Each row of the table is one of 9 crystals that contain arsenic. The columns give the bulk modulus and Poisson's ratio. All entries were obtained with MACE-MPA-0 in MACE 0.3.16.

| crystal | structure | bulk modulus (GPa) | Poisson's ratio |
|---|---|---|---|
| K5Sr2As3 | I4/mmm | 18.1 | 0.2554 |
| AlGa2SbAs2 | Pm | 57.7 | 0.2875 |
| ZnSiSbAs | I2_12_12_1 | 59.8 | 0.3214 |
| In8As4P3N | R3m | 60.1 | 0.3264 |
| In6SbAs5 | P3m1 | 48.8 | 0.3282 |
| BaBe2As2 | I4/mmm | 70.7 | 0.2996 |
| CoCuSbAs | P3m1 | 102.2 | 0.3493 |
| Ga3InSbAs2P | Pmm2 | 57.9 | 0.2881 |
| RbSn2As3O12 | R-3 | 47.5 | 0.1990 |

- The table shows a tendency. A higher Poisson's ratio usually comes with a higher bulk modulus.
- In6SbAs5 does not fit this pattern when set beside BaBe2As2. Its Poisson's ratio is higher, 0.3282 against 0.2996. Its bulk modulus is lower, 48.8 GPa against 70.7 GPa.
- CoCuSbAs has the highest Poisson's ratio of the table, 0.3493. RbSn2As3O12 has the lowest, 0.1990.